Table: effective electron masses for crystals of space group P3m1 that contain nitrogen

We calculate effective electron masses for 6 crystals of space group P3m1 that contain nitrogen with rSCAN, using VASP 6.6.1, and list them below. All structures were relaxed with PBE before these calculations. Mean atomic masses come from the chemical formulas, not from the calculations.

```
crystal	mean atomic mass (u)	electron mass (mₑ)
GaInN2	53	0.072
YGaN2	47	0.149
Y3Al2InN6	43	0.215
Al2Ga3InN6	38	0.217
ScGaN2	36	0.219
GaAlN2	31	0.238
```

The largest effective electron mass belongs to GaAlN2 (0.238 mₑ), the smallest to GaInN2 (0.072 mₑ). Without exception, each step up in effective electron mass is a step down in mean atomic mass. Crystals that contain aluminium (3 in the table) average 0.223 mₑ in effective electron mass, against 0.147 mₑ for the others.